The table lists the lattice parameters b of 13 crystals of space group Pnnm, calculated with LDA in Quantum ESPRESSO 7.5. The column of mean atomic mass is derived from the formula and is not a result of the calculations.

| crystal | b (Å) | mean atomic mass (u) |
|---|---|---|
| CoSe2 | 5.669 | 72 |
| NiAs2 | 5.716 | 70 |
| FeB4 | 5.227 | 20 |
| OsAs2 | 6.165 | 113 |
| OsP2 | 5.862 | 84 |
| FeS2 | 5.295 | 40 |
| FeTe2 | 6.146 | 104 |
| RuTe2 | 6.375 | 119 |
| WMoN2 | 5.662 | 77 |
| RuP2 | 5.839 | 54 |
| RuSe2 | 5.900 | 86 |
| CoTe2 | 6.175 | 105 |
| RuAs2 | 6.141 | 84 |

A higher mean atomic mass generally goes with a larger lattice parameter b. WMoN2 and RuP2 run against this tendency. WMoN2 has the higher mean atomic mass, 77 u against 54 u, but its lattice parameter b, 5.662 Å, is smaller than the 5.839 Å of RuP2.